Formation energy and mean nearest-neighbour distance computed for a set of crystals of space group Pmm2

The formation energy and mean nearest-neighbour distance of 15 crystals of space group Pmm2 were computed at the PBEsol level with VASP 6.6.1. The table below collects the results. The mean atomic mass was not a result of the calculations. It followed directly from the formula.

```
crystal,formation energy (eV/atom),mean atomic mass (u),mean nearest-neighbour distance (Å)
Sr2LaTaO6,-3.0351,59.1,2.095
Sr2NbSnO6,-2.6097,48.3,2.155
BaSr3Sn4O12,-2.3315,53.4,2.157
MgSnS2,-0.8988,51.8,2.652
K2InTlSe2O2,-0.8952,73.4,2.385
LaAuBiSb,-0.7398,166.7,3.059
CdSn3TeS3,-0.3789,86.5,2.788
Al2In2SbAs3,-0.2310,78.8,2.544
Ga3SbAsP,-0.2289,72.8,2.456
TaNb5C6,-0.2191,59.8,2.254
TiZnCdPd,-0.2179,83.0,2.713
Hf5Nb,0.0649,164.2,2.869
CoCu2RhIr2,0.1270,112.2,2.549
Co3Au3Sn2,0.1527,125.6,2.628
TaSiC2,0.4325,58.3,1.814
```

A larger mean nearest-neighbour distance generally went together with a higher mean atomic mass. MgSnS2 was an exception when compared with K2InTlSe2O2. Its mean nearest-neighbour distance was larger, 2.652 Å against 2.385 Å, and yet its mean atomic mass was lower, 51.8 u against 73.4 u.